## Maximum atomic spin moment and surface energy of films with (001) faces that contain cobalt

Calculated maximum atomic spin moment and surface energy are tabulated for 18 films with (001) faces that contain cobalt. Calculations were done with PBEsol in GPAW.

```
crystal,crystal structure,film,max. spin moment of an atom (μB),surface energy (J/m²)
CoNi(001),Pmmn,17.1 Å,1.9,3.500
Co2NiCu2(001),Immm,12.4 Å,1.8,3.229
FeCo4(001),C2/m,15.8 Å,2.5,2.956
Co2Ni2Cu(001),Immm,6.2 Å,1.9,2.953
Co(001),Fd-3m,4.3 Å,1.8,2.857
CoNi4(001),C2/m,5.2 Å,1.7,2.739
FeCo(001),Imma,11.9 Å,2.8,2.619
Co2Si(001),Pnma,10.5 Å,1.1,2.616
CoIr2(001),C2/c,10.8 Å,1.5,2.567
FeCo3(001),P2/m,8.1 Å,2.6,2.553
Co3Pd2(001),C2/m,12.3 Å,2.0,2.303
CoRh(001),P2/m,6.3 Å,1.9,2.268
CoPd(001),C2/m,8.7 Å,2.0,2.136
Fe2CoPt(001),Cmcm,8.1 Å,3.0,2.115
CoPt(001),P2/m,12.9 Å,1.9,2.078
CoCu2(001),I4/mmm,22.0 Å,1.6,1.833
AlCo2Cu(001),C2/c,4.1 Å,1.4,1.811
CoO(001),rock salt,12.5 Å,2.5,0.539
```

The surface energy and the maximum atomic spin moment appear unrelated here.